Each row of the table is one of 12 point defects in crystals that contain zinc. The substitution energy and change in volume per atom are given for each. The calculations used PET-OMat-S+D3(BJ) and were run in UPET 0.3.1.

\begin{tabular}{lrrrr}
\hline
crystal & crystal structure & defect & substitution energy (eV) & change in volume (\%) \\
\hline
MgZnSiGeO6 & R3 & Sb-doped, cell of 40 atoms & 6.718 & 4.5 \\
Mg3Zn3SeS5 & P3m1 & Sb-doped, cell of 48 atoms & 2.911 & 1.8 \\
Mg2ZnCdO4 & Pmm2 & Bi-doped, cell of 32 atoms & 2.229 & 4.8 \\
ZnS & P6\_3mc & Pb-doped, cell of 32 atoms & 2.055 & 3.8 \\
MgZn4O5 & I4/mmm & Sn-doped, cell of 50 atoms & 1.907 & 2.6 \\
MgZnO2 & P2 & In-doped, cell of 32 atoms & 1.792 & 3.9 \\
Zn2SeS & P6\_3mc & Cl-doped, cell of 32 atoms & 0.735 & 1.3 \\
ZnSnP2 & I-42d & B-doped, cell of 40 atoms & 0.730 & -3.9 \\
Zn2GeSnN4 & Pc & Ga-doped, cell of 32 atoms & 0.640 & 0.3 \\
CaZn2As2 & P-3m1 & Mg-doped, cell of 30 atoms & -0.730 & 0.9 \\
Cu2ZnSnS4 & I-4 & Al-doped, cell of 32 atoms & -1.650 & -1.8 \\
MgZn3O4 & P3m1 & Al-doped, −2\% biaxial strain in the (0001) plane, cell of 32 atoms & -2.670 & 0.3 \\
\hline
\end{tabular}

For Bi-doped Mg2ZnCdO4 the change in volume per atom is 4.8 %. No crystal in the table goes above that. For B-doped ZnSnP2 it is -3.9 %, and none goes below. The substitution energy and the change in volume per atom tend to rise together in this table. A crystal with a higher substitution energy will most often have a larger change in volume per atom. A few may break the pattern.

The trend does not hold for every pair. Compare Sb-doped Mg3Zn3SeS5 with In-doped MgZnO2. The substitution energy of Sb-doped Mg3Zn3SeS5 is 2.911 eV, that of In-doped MgZnO2 is 1.792 eV. But the change in volume per atom of Sb-doped Mg3Zn3SeS5 is smaller, at 1.8 % against 3.9 %. Look at the 3 crystals that contain tin. On average their change in volume per atom is -1.8 %. For all the others it is 2.7 %. The defects are neutral. Their energies are for atoms exchanged with the pure elements.